A table of 6 films with (110) faces is given below, with the electron affinity, ionisation energy and minimum direct gap of each. These quantities were computed with PBE+D4, and VASP 6.6.1 was used for the calculations. The structures were not relaxed in these calculations. They had already been relaxed with PBEsol.

| crystal | crystal structure | film | electron affinity (eV) | ionisation energy (eV) | minimum direct gap (eV) |
|---|---|---|---|---|---|
| ZnSe(110) | zinc blende | 10.0 Å | 3.77 | 5.625 | 1.86 |
| RbI(110) | CsCl type | 15.4 Å | 1.69 | 4.932 | 3.25 |
| In2AsP(110) | – | 8 Å, As at the surface | 3.77 | 4.905 | 1.14 |
| Rb2IBr(110) | P4/mmm | 7.1 Å | 1.61 | 5.732 | 4.12 |
| Si2N2O(110) | Cmc2_1 | 9.4 Å | 3.04 | 6.681 | 3.85 |
| MgZnO2(110) | P4/mmm | 8.5 Å | 3.19 | 4.470 | 2.69 |

As a rule, crystals with a larger minimum direct gap are seen to have a smaller electron affinity, although there are exceptions. The trend does not hold everywhere. Compared with RbI(110), Si2N2O(110) has a larger minimum direct gap (3.85 eV against 3.25 eV), but its electron affinity is larger (3.04 eV against 1.69 eV). Of all crystals in the table, Rb2IBr(110) has the largest minimum direct gap, 4.12 eV, while In2AsP(110) has the smallest minimum direct gap, 1.14 eV.